# Elastic constant C44 and Debye temperature of crystals of space group P-6m2

We calculate the elastic constant C44 and Debye temperature of 12 crystals of space group P-6m2 with MACE-MPA-0 in MACE and collect the values in the table below.

```
crystal,C44 (GPa),elastic Debye temperature (K)
RhRu3,161,547
TiMo3N4,153,720
NiRu5,144,537
Hf4BiAsP2,114,313
VRuN2,94,589
Ti4CrAlN2,90,617
Ni6WMo,76,414
GaInBi2O6,70,326
Co3Cu,60,435
MnFe2Pt,32,296
In3Pd8Sb,12,188
Na3BrCl2,3,204
```

The table shows a tendency for the Debye temperature to increase with the elastic constant C44. NiRu5 breaks the pattern relative to Ti4CrAlN2. Its elastic constant C44 is higher (144 GPa against 90 GPa), and still its Debye temperature is lower (537 K against 617 K). Hf4BiAsP2 and Co3Cu form one more exception. Hf4BiAsP2 has the higher elastic constant C44, 114 GPa against 60 GPa, but the Debye temperature of Hf4BiAsP2, at 313 K, is lower than the 435 K we find for Co3Cu. RhRu3 has the highest elastic constant C44 in the table, 161 GPa, and Na3BrCl2 the lowest, 3 GPa. The 3 crystals that contain ruthenium have a mean elastic constant C44 of 133 GPa, the others one of 68 GPa.